## Crystals of space group Pm-3m: densities of states near the Fermi level

This table covers 11 crystals of space group Pm-3m. Listed are densities of states near the Fermi level, calculated at the LDA level with CP2K. Structural relaxation was done separately, with PBEsol, before these runs. The mean atomic mass is not a calculated result. It follows from the formula.

| crystal | mean atomic mass (u) | DOS within 0.2 eV of the Fermi level (states/eV per atom) |
|---|---|---|
| Y3PbC | 97.19 | 0.436 |
| Y3SnC | 79.49 | 0.417 |
| Y3CdN | 78.63 | 0.831 |
| Y3ZnN | 69.22 | 0.856 |
| Y3CuN | 68.85 | 1.242 |
| Y3MgN | 61.01 | 1.042 |
| Cr3GaN | 47.94 | 0.983 |
| AlNi3C | 43.01 | 0.410 |
| AlFe3C | 41.31 | 0.892 |
| AlFe3B | 41.07 | 0.734 |
| AlFe3H | 39.11 | 0.740 |

Values of density of states near the Fermi level range from 0.410 states/eV per atom for AlNi3C to 1.242 states/eV per atom for Y3CuN. The data show no consistent pattern between mean atomic mass and density of states near the Fermi level.